Here are 8 films that contain oxygen with their band gap, electron affinity and ionisation energy. The values come from WC calculations run in GPAW. These runs start from structures that LDA had already relaxed.

| crystal | crystal structure | film | band gap (eV) | electron affinity (eV) | ionisation energy (eV) |
|---|---|---|---|---|---|
| ZrO2(100) | Pca2_1 | 10.4 Å | 3.55 | 3.807 | 7.35 |
| ZnCd2Sn3O9(0001) | – | 15 Å, Zn at the surface | 1.55 | 5.537 | 7.08 |
| CdSnO3(0001) | – | 15 Å, Cd at the surface | 1.51 | 4.889 | 6.40 |
| Sc2TiSiO7(010) | Cm | 8.6 Å | 3.83 | 2.535 | 6.37 |
| MgCd2Sn3O9(0001) | – | 15 Å, Mg at the surface | 1.65 | 4.540 | 6.19 |
| Mg2ZnO3(10-10) | P-3m1 | 5.1 Å | 1.99 | 3.745 | 5.74 |
| ZnO(100) | P4_2/mnm | 8.3 Å | 1.15 | 4.469 | 5.62 |
| SrCd2Sn3O9(0001) | – | 15 Å, Sr at the surface | 1.68 | 1.525 | 3.20 |

Of all the crystals here, ZnO(100) has the smallest band gap, 1.15 eV, and Sc2TiSiO7(010) the largest, 3.83 eV. On the whole, electron affinity goes down as band gap goes up: where the band gap is larger, the electron affinity tends to be smaller. Compare ZrO2(100) and SrCd2Sn3O9(0001): ZrO2(100) has a band gap of 3.55 eV and SrCd2Sn3O9(0001) one of 1.68 eV, so ZrO2(100) has the larger band gap. Its electron affinity is larger, though: 3.807 eV for ZrO2(100), 1.525 eV for SrCd2Sn3O9(0001).